Crystals that contain sulfur compared by volume per atom and band gap on the k-point mesh

This table brings together 10 crystals that contain sulfur and their volume per atom and band gap on the k-point mesh. The numbers come from PBE calculations run in VASP. Gaps under 0.1 eV are given as zero. In general, PBE gives slightly too large volumes and therefore slightly too low densities.

| crystal | volume per atom (Å³) | gap on the k-point mesh (eV) |
|---|---|---|
| Nd3GaCoS7 (P6_3) | 21.8 | 0.0 |
| Dy3AlFeS7 (P6_3) | 20.0 | 0.5 |
| SmMnS2Br (Pnma) | 22.5 | 0.8 |
| KErCoS3 (Cmcm) | 24.1 | 0.3 |
| Sm3MnGaS7 (P6_3) | 21.7 | 1.1 |
| Dy3Mg2CrS8 (R-3m) | 23.4 | 1.4 |
| Dy2MnS5 (Pbam) | 19.1 | 0.0 |
| Ho3CdNiS7 (P6_3) | 20.8 | 0.0 |
| SmFe6S8 (R-3) | 15.7 | 0.0 |
| Ba3DyCrS6 (R-3c) | 25.6 | 1.7 |

With volume per atom values of 21.8 Å³ and 21.7 Å³, Nd3GaCoS7 and Sm3MnGaS7 are hard to tell apart, but their band gap on the k-point mesh of 0.0 eV and 1.1 eV sets them clearly apart. On the whole, crystals with a larger volume per atom also have a larger band gap on the k-point mesh, though not every pair follows this. Not all crystals follow this pattern. The volume per atom is larger for Nd3GaCoS7 (21.8 Å³) than for Dy3AlFeS7 (20.0 Å³), whereas the band gap on the k-point mesh of Nd3GaCoS7 (0.0 eV) is smaller than that of Dy3AlFeS7 (0.5 eV).